## Crystals that contain gold compared by elastic constant C11, bulk modulus and Young's modulus

Here are 15 crystals that contain gold, each with its elastic constant C11, bulk modulus and Young's modulus as calculated by MACE-MPA-0. The calculations were run in MACE 0.3.16.

\begin{tabular}{lrrrr}
\hline
crystal & structure & C11 (GPa) & bulk modulus (GPa) & Young's modulus (GPa) \\
\hline
Fe2Ni3Au3 & P-4m2 & 197.1 & 161.6 & 139 \\
Ni6Cu2AuSn3 & P-3m1 & 240.8 & 153.1 & 77 \\
VAu & P4/nmm & 164.2 & 146.6 & 116 \\
ZrCu2Au & Heusler & 151.5 & 137.4 & 113 \\
Zr4CoAu & I422 & 162.1 & 127.1 & 68 \\
FeAu7 & Fm-3m & 140.4 & 124.5 & 57 \\
Ca2AlAuO4 & P4/mmm & 223.7 & 116.3 & 126 \\
Ca2GaAuO4 & P4/mmm & 214.4 & 97.8 & 90 \\
MgAu2 & I4/mmm & 97.7 & 94.1 & 70 \\
InAu2 & I4/mmm & 92.9 & 91.6 & 45 \\
NiAuPdSn & P3m1 & 104.3 & 89.9 & 44 \\
TmInAu2 & Heusler & 117.1 & 89.0 & 77 \\
GaAu2Sn2Sb & P-4m2 & 78.8 & 67.3 & 15 \\
InAuS2 & R-3m & 69.4 & 63.0 & 46 \\
BaAuBi & P6\_3/mmc & 71.5 & 36.0 & 49 \\
\hline
\end{tabular}

Crystals with a higher elastic constant C11 tend to have a higher bulk modulus as well. The tendency does not hold everywhere. Compared with ZrCu2Au, Ca2GaAuO4 has a higher elastic constant C11 (214.4 GPa against 151.5 GPa) but a lower bulk modulus (97.8 GPa against 137.4 GPa). A further exception appears with Ca2AlAuO4 and VAu. The elastic constant C11 of Ca2AlAuO4 is higher, at 223.7 GPa compared with 164.2 GPa for VAu, but its bulk modulus, 116.3 GPa, is lower than that of VAu, which is 146.6 GPa. The elastic constant C11 ranges from 69.4 GPa for InAuS2 up to 240.8 GPa for Ni6Cu2AuSn3.